Computed gap between filled and empty levels and distance to the site's neighbours for point defects in crystals that contain carbon

Calculations with r2SCAN+rVV10, performed in the unnamed plane-wave code, provide the gap between filled and empty levels and distance to the site's neighbours of the 9 point defects in crystals that contain carbon shown below.

```
crystal  crystal structure                                                              defect  gap between filled and empty levels (eV)  mean distance to neighbours (Å)
KCSN                  Pbcm                                           P-doped, cell of 32 atoms                                     3.031                           1.5873
ZnCN2                I-42d                                          As-doped, cell of 32 atoms                                     2.998                           1.7904
TiSiC2                 R3m  Hf-doped, −1% biaxial strain in the (0001) plane, cell of 64 atoms                                     1.469                           2.1059
CuCSN                  R3m                                          Ge-doped, cell of 52 atoms                                     0.509                           1.6731
C                     R-3m                                                             3.57% S                                     0.047                           1.7174
SiC                 P6_3mc                                                            16.7% Mo                                     0.000                           2.0351
Al4C3                 R-3m                                          As-doped, cell of 63 atoms                                     0.000                           2.3167
Si3PbC4               P3m1                                          Ta-doped, cell of 32 atoms                                     0.000                           2.0525
HfSiC2                P3m1                                          Ga-doped, cell of 72 atoms                                     0.000                           2.1095
```

A similar distance to the site's neighbours, 2.1059 Å for Hf-doped TiSiC2 and 2.1095 Å for Ga-doped HfSiC2, does not imply a similar gap between filled and empty levels here, since the values are 1.469 eV and 0.000 eV. A larger distance to the site's neighbours tends to go with a smaller gap between filled and empty levels, although the relation is not strict.

The tendency does not hold for As-doped ZnCN2 and Ge-doped CuCSN: As-doped ZnCN2 has the larger distance to the site's neighbours of the two, 1.7904 Å against 1.6731 Å, but its gap between filled and empty levels, 2.998 eV, is larger than that of Ge-doped CuCSN, 0.509 eV. Hf-doped TiSiC2 likewise departs from the trend. Its distance to the site's neighbours (2.1059 Å) is larger than that of C with 3.57% S (1.7174 Å), while its gap between filled and empty levels, at 1.469 eV, is larger than the 0.047 eV of C with 3.57% S.